For this table I ran UPET with PET-OMat-S on 11 crystals of space group R3m that contain sulfur and took their elastic constant C11, mean nearest-neighbour distance and Young's modulus from the output.

```
crystal      C11 (GPa)  mean nearest-neighbour distance (Å)  Young's modulus (GPa)
Al3Fe3S4O4         137                                 2.04                  59.65
In2CS              125                                 2.30                  79.84
Al4CdAs4S          115                                 2.46                  87.86
MgGeSeS            103                                 2.68                  77.59
MgZn4Se4S           94                                 2.46                  65.62
GeS                 88                                 2.55                  57.00
BeHgS2              86                                 2.21                  73.11
Mg4Cu4Se3S5         80                                 2.37                  23.93
Mg5SeS4             78                                 2.48                  47.93
MgHg3SeS3           72                                 2.56                  43.68
AgSbS2              70                                 2.59                  28.23
```

Where the elastic constant C11 is higher, the Young's modulus is mostly higher as well. An exception I noticed is Al3Fe3S4O4: its elastic constant C11 of 137 GPa is above the 103 GPa of MgGeSeS, but its Young's modulus, 59.65 GPa, is lower than the 77.59 GPa I get for MgGeSeS. I get the highest elastic constant C11 for Al3Fe3S4O4 (137 GPa) and the lowest elastic constant C11 for AgSbS2 (70 GPa).